We consider here 15 crystals of two elements, whose degree of spin polarisation near the Fermi level, maximum atomic spin moment and Fermi velocity were computed with rSCAN in GPAW and are listed in the table that follows. The calculations start from structures that had been relaxed with PBE. The mean atomic mass requires no calculation, being determined by the composition.

| crystal | structure | degree of spin polarisation (%) | mean atomic mass (u) | max. spin moment of an atom (μB) | mean Fermi velocity (×10⁵ m/s) |
|---|---|---|---|---|---|
| CoRh | CsCl type | 77 | 80.92 | 2.3 | 5.09 |
| FePd | CsCl type | 76 | 81.13 | 3.3 | 3.32 |
| FePt | CsCl type | 74 | 125.46 | 3.2 | 3.58 |
| TiCo | CsCl type | 66 | 53.40 | 1.3 | 4.17 |
| NiPt | P4/mmm | 65 | 126.89 | 1.0 | 4.04 |
| CoRh | R-3m | 63 | 80.92 | 2.2 | 4.10 |
| FeCo2 | CdI2 type | 62 | 57.90 | 2.8 | 4.24 |
| CoPt | P4/mmm | 62 | 127.01 | 2.2 | 4.50 |
| CoCu2 | I4/mmm | 60 | 62.01 | 1.9 | 4.04 |
| CoAg | WC type | 48 | 83.40 | 2.0 | 5.52 |
| CoCu | WC type | 45 | 61.24 | 1.9 | 5.28 |
| AlCo | WC type | 43 | 42.96 | 1.0 | 5.19 |
| MnZn3 | Cu3Au type | 43 | 62.77 | 3.5 | 6.68 |
| MnIr | P4/mmm | 20 | 123.58 | 3.1 | 5.08 |
| MnPd | P4/mmm | 17 | 80.68 | 4.0 | 8.19 |

There is a general tendency for the degree of spin polarisation near the Fermi level to be lower in those crystals whose Fermi velocity is higher. Compare CoRh (CsCl type) with CoCu2: the Fermi velocity is higher for CoRh (CsCl type) (5.09 ×10⁵ m/s, against 4.04 ×10⁵ m/s), whereas the degree of spin polarisation near the Fermi level is higher (77 %, against 60 %).